These 15 crystals that contain chromium are listed with their elastic constant C11 and minimum optical phonon frequency, which we calculated with PET-OMat-S in UPET 0.3.1.

| crystal | C11 (GPa) | min. optical phonon at Γ (cm⁻¹) |
|---|---|---|
| BaCrSb2 (I4/mmm) | 65.3 | −102 |
| CrMoTe6 (Fm-3m) | 65.6 | −148 |
| Cr2TeSe (P-3m1) | 89.2 | 52 |
| Cr4GaIn (P4/nmm) | 221.7 | 58 |
| Ti4CrFe2Ni (R3m) | 249.7 | 156 |
| Cr6SiSnB (P-6) | 251.9 | 27 |
| VMn4Cr2W (R-3m) | 353.4 | 119 |
| NbCrC2 (P4/mmm) | 383.2 | −40 |
| CrP2O6 (P-31m) | 409.6 | 210 |
| TiCrWN3 (P3m1) | 416.9 | 64 |
| Ta2Nb2CrWN6 (P-6) | 421.1 | 140 |
| TiTaCrN3 (P3m1) | 427.0 | 68 |
| Ti2CrB2 (P4/mbm) | 429.2 | 180 |
| NbCr2MoN2 (P4mm) | 468.7 | 129 |
| CrMoCN (P3m1) | 471.3 | 170 |

Crystals with a higher minimum optical phonon frequency tend to have a higher elastic constant C11 as well, though not in every case. Compare Ti4CrFe2Ni and TiCrWN3. The minimum optical phonon frequency of Ti4CrFe2Ni is higher (156 cm⁻¹ against 64 cm⁻¹), but its elastic constant C11 is lower (249.7 GPa against 416.9 GPa). Look for negative entries in the phonon frequencies. Those are imaginary frequencies written with a minus sign, and they tell us the structure isn't stable as it stands.